Calculations with LAK in VASP 6.6.1 have now been completed for 8 crystals that contain platinum, and the table presents the resulting degree of spin polarisation near the Fermi level, maximum atomic spin moment and density of states near the Fermi level. Before the present calculations, PBEsol had been used to relax the crystal structures.

| crystal | structure | degree of spin polarisation (%) | max. spin moment of an atom (μB) | DOS within 0.2 eV of the Fermi level (states/eV per atom) |
|---|---|---|---|---|
| Fe4Co3Pt | P4/mmm | 40 | 3.199 | 0.39 |
| Fe4Ni5Pt | P2/m | 54 | 3.089 | 0.55 |
| Fe4Co2NiPt | Amm2 | 62 | 3.081 | 0.64 |
| Co3Ni3Pt2 | P4mm | 68 | 2.114 | 0.79 |
| Co2NiPt | Pmmm | 63 | 2.080 | 0.66 |
| CoNi6Pt | P4/mmm | 69 | 2.071 | 0.93 |
| Hf2CoPt3Si4 | C222 | 10 | 1.288 | 0.42 |
| Ni6PdPt | P4/mmm | 74 | 0.945 | 1.10 |

At the upper end of the range, Ni6PdPt reaches a density of states near the Fermi level of 1.10 states/eV per atom. At the lower end stands Fe4Co3Pt, with 0.39 states/eV per atom. The table shows a tendency for density of states near the Fermi level and degree of spin polarisation near the Fermi level to increase together, though not without exceptions.

One departure from the trend concerns Hf2CoPt3Si4 and Fe4Co3Pt. With a density of states near the Fermi level of 0.42 states/eV per atom, Hf2CoPt3Si4 lies above Fe4Co3Pt at 0.39 states/eV per atom, but its degree of spin polarisation near the Fermi level, 10 %, is lower than that of Fe4Co3Pt, 40 %. Averaged over the 3 crystals that contain iron, the density of states near the Fermi level is 0.53 states/eV per atom. For the remaining crystals the mean is 0.78 states/eV per atom.